# Band gap, mean nearest-neighbour distance and formation energy of crystals of space group R32

The table below lists the band gap, mean nearest-neighbour distance and formation energy of 12 crystals of space group R32. All values were calculated with LDA in VASP.

```
crystal    band gap (eV)  mean nearest-neighbour distance (Å)  formation energy (eV/atom)
Mg5Pb                0.0                               3.1479                      -0.042
Mg5Au                0.0                               2.9632                      -0.212
Nb3V3Sn2             0.0                               2.5972                      -0.134
Ru5Mo3               0.0                               2.4763                       0.146
Ta2NbN3              0.0                               2.2022                      -1.575
V3CN2                0.0                               2.0427                      -1.138
LaAl2BiO6            2.8                               1.9926                      -3.141
BaZrAl2O6            3.1                               1.9812                      -3.319
HfAl2PbO6            2.3                               1.9505                      -2.998
SrZrAl2O6            3.6                               1.9406                      -3.471
SrHfAl2O6            3.8                               1.9368                      -3.472
SrTiAl2O6            1.9                               1.8975                      -3.248
```

The crystal with the highest formation energy is Ru5Mo3 (0.146 eV/atom), and the one with the lowest formation energy is SrHfAl2O6 (-3.472 eV/atom). As a rule, crystals with a larger band gap have a lower formation energy, though the rule does not hold in every case. We can see an exception when we compare LaAl2BiO6 with SrTiAl2O6. LaAl2BiO6 has the larger band gap (2.8 eV against 1.9 eV), and yet its formation energy of -3.141 eV/atom is higher than the -3.248 eV/atom of SrTiAl2O6.